**Effective electron mass and minimum direct gap of crystals of space group Imm2 that contain tellurium**

This entry lists 8 crystals of space group Imm2 that contain tellurium together with their effective electron mass and minimum direct gap, which I obtained from PBE calculations in SIESTA. I did not calculate the mean atomic mass. It comes from the chemical formula alone.

\begin{tabular}{lrrr}
\hline
crystal & electron mass (mₑ) & mean atomic mass (u) & minimum direct gap (eV) \\
\hline
Zn5TeSe3S & 0.10 & 72 & 1.1 \\
Mg2Hg3Te4Se & 0.06 & 124 & 0.5 \\
Mg5TeSe3S & 0.21 & 52 & 2.1 \\
Sc2GeTe2Se2 & 0.45 & 82 & 0.4 \\
Zn2CdTe3 & 0.07 & 104 & 1.0 \\
Cd4HgTe5 & 0.03 & 129 & 0.3 \\
Cd5TeSe3S & 0.06 & 96 & 0.5 \\
Mg3TeSeS & 0.21 & 52 & 2.1 \\
\hline
\end{tabular}

The 3 crystals that contain magnesium have a mean minimum direct gap of 1.6 eV, the others one of 0.7 eV. Crystals with a higher mean atomic mass mostly have a smaller minimum direct gap, though not without exceptions. An exception I find is Zn2CdTe3, whose mean atomic mass (104 u) is higher than that of Sc2GeTe2Se2 (82 u) while its minimum direct gap (1.0 eV) is larger than that of Sc2GeTe2Se2 (0.4 eV).